### Surface energy, work function and density of states near the Fermi level for films that contain silicon

This data set lists the surface energy, work function and density of states near the Fermi level of 8 films that contain silicon. All values were calculated with PBE in GPAW.

| crystal | crystal structure | film | surface energy (J/m²) | work function (eV) | DOS within 0.2 eV of the Fermi level (states/eV per atom) |
|---|---|---|---|---|---|
| NiSi(001) | P2_13 | 11.3 Å | 0.79 | 4.7 | 0.4 |
| Si3SnC2(11-20) | P3m1 | 3.5 Å | 0.55 | 4.4 | 0.4 |
| TiTa2Si6(001) | C222 | 19.8 Å | 2.38 | 4.1 | 0.5 |
| CaAlSi(11-20) | P-6m2 | 8.4 Å | 0.99 | 4.1 | 0.5 |
| TiMoSi2Ge2(100) | C2 | 6.3 Å | 1.57 | 4.3 | 0.7 |
| ZrTiSi2(100) | Pmn2_1 | 3.7 Å | 1.88 | 4.0 | 0.7 |
| MoSiGe(001) | Cmcm | 4.6 Å | 1.81 | 4.3 | 0.8 |
| Ta3Si5Ge(001) | C2 | 6.6 Å | 2.33 | 4.2 | 0.8 |

At 2.38 J/m², the surface energy of TiTa2Si6(001) is the highest in the table, whereas that of Si3SnC2(11-20), at 0.55 J/m², is the lowest. In most cases, the entries with a larger work function are those with a lower surface energy. One counter-example is MoSiGe(001), whose work function of 4.3 eV is larger than the 4.1 eV of CaAlSi(11-20). Even so, its surface energy is higher, at 1.81 J/m² compared with 0.99 J/m². Taking only the 3 crystals that contain titanium, the mean surface energy comes to 1.94 J/m². The other crystals give a mean of 1.29 J/m².